**Computed band gap, ionisation energy and electron affinity of films with (001) faces that contain fluorine**

The table below lists the band gap, ionisation energy and electron affinity of 9 films with (001) faces that contain fluorine. All values were calculated with HSE06@PBE in GPAW. The atomic positions and cell shapes came from an earlier relaxation with r2SCAN.

| crystal | crystal structure | film | band gap (eV) | ionisation energy (eV) | electron affinity (eV) |
|---|---|---|---|---|---|
| NaBF4(001) | Cmcm | 10.3 Å | 10.0 | 11.116 | 1.07 |
| CaZnF4(001) | I4_1/a | 5.5 Å | 7.5 | 10.167 | 2.64 |
| MgF2(001) | Pa-3 | 9.9 Å | 7.9 | 10.056 | 2.13 |
| NaMgF3(001) | Pnma | 10.7 Å | 8.2 | 9.834 | 1.68 |
| ZnF2(001) | rutile | 7.8 Å | 6.0 | 9.474 | 3.49 |
| NaF(001) | rock salt | 11.4 Å | 7.8 | 8.627 | 0.83 |
| PbF2(001) | P4_12_12 | 8.0 Å | 5.7 | 7.477 | 1.74 |
| RbF(001) | rock salt | 17.2 Å | 6.8 | 7.456 | 0.65 |
| Cs3HF2(001) | Immm | 6.4 Å | 3.6 | 4.293 | 0.65 |

The largest band gap in the table was found for NaBF4(001), at 10.0 eV, while the smallest band gap was that of Cs3HF2(001), at 3.6 eV. Crystals with a higher ionisation energy tended to have a larger band gap as well. CaZnF4(001) and NaMgF3(001) went against this. With 10.167 eV, CaZnF4(001) had a higher ionisation energy than NaMgF3(001), which had 9.834 eV. Even so, the band gap of CaZnF4(001), 7.5 eV, was smaller than that of NaMgF3(001), 8.2 eV. Averaged over the 3 crystals that contain sodium, the band gap was 8.7 eV. For the other crystals it was 6.2 eV.